Calculations with UPET at the PET-MAD-S 1.6+D3(BJ) level supply the energy above the bulk and mean nearest-neighbour distance of the 11 sheets that contain iodine assembled in the table.

```
crystal              form  energy above the bulk (J/m²)  mean nearest-neighbour distance (Å)
CuI          single layer                         0.307                               2.5838
KYI2F2           2 layers                         0.650                               2.6265
BiIO             2 layers                         0.279                               2.6821
BiSbS2I2     single layer                         0.471                               2.7340
Tl2Pt4Bi3I3  single layer                         0.431                               2.7527
ThTe2I2      single layer                         0.223                               3.0208
CaCdI4           2 layers                         0.204                               3.0320
BiSbI6       single layer                         0.185                               3.0396
BiTeI            2 layers                         0.296                               3.1144
SnPb3I8          2 layers                         0.183                               3.2183
PbI2             4 layers                         0.187                               3.2402
```

Taken together, the entries show the mean nearest-neighbour distance falling as the energy above the bulk grows in most cases, so that a higher energy above the bulk mostly goes with a smaller mean nearest-neighbour distance. A counterexample is provided by BiSbS2I2, whose energy above the bulk is higher than that of CuI (0.471 J/m² against 0.307 J/m²) while its mean nearest-neighbour distance is larger (2.7340 Å against 2.5838 Å). At one end of the range of energies above the bulk stands KYI2F2 with 0.650 J/m², at the other SnPb3I8 with 0.183 J/m².